### Distance to the site's neighbours, density of states near the Fermi level and change in volume per atom of point defects in crystals that contain germanium

Below are distance to the site's neighbours, density of states near the Fermi level and change in volume per atom for 12 point defects in crystals that contain germanium. All values come from r2SCAN+rVV10 calculations run in the unnamed code.

\begin{tabular}{lrrrrr}
\hline
crystal & crystal structure & defect & mean distance to neighbours (Å) & DOS within 0.4 eV of the Fermi level (states/eV per atom) & change in volume (\%) \\
\hline
Ge & diamond & B-doped, cell of 54 atoms & 2.154 & 0.07 & -1.770 \\
GeSn6C5 & P3m1 & N-doped, cell of 36 atoms & 2.223 & 0.21 & 0.272 \\
SrNi2Ge & P6\_3/mmc & Cu-doped, cell of 32 atoms & 2.450 & 0.56 & 0.404 \\
GeSeS & P-3m1 & Hf-doped, cell of 24 atoms & 2.536 & 0.17 & 1.921 \\
CaNiGe & P4/nmm & In-doped, cell of 24 atoms & 2.635 & 0.65 & 2.562 \\
Cr3Ge & Pm-3n & 16.7\% V & 2.654 & 0.65 & 1.761 \\
Ge2Sb2Te5 & P-3m1 & W-doped, cell of 36 atoms & 2.675 & 0.41 & -1.675 \\
NiPt3SiGe3 & Pm & 8.33\% Pd & 2.709 & 0.29 & -0.005 \\
Ge3Sb2Se6 & R3m & Si-doped, cell of 33 atoms & 2.779 & 0.13 & -1.571 \\
Ti3WSi3Ge & Pm & 16.7\% Al & 2.797 & 0.50 & 0.420 \\
Ti3TaSi3Ge & Pmm2 & In-doped, cell of 32 atoms & 2.852 & 0.54 & 1.131 \\
Pt2Ge & P-62m & Au-doped, cell of 27 atoms & 2.861 & 0.16 & 0.602 \\
\hline
\end{tabular}

The distance to the site's neighbours ranges from 2.154 Å for B-doped Ge to 2.861 Å for Au-doped Pt2Ge. The table shows no clear relation between distance to the site's neighbours and change in volume per atom. The mean distance to the site's neighbours is 2.786 Å among the 3 crystals that contain silicon and 2.552 Å among the others.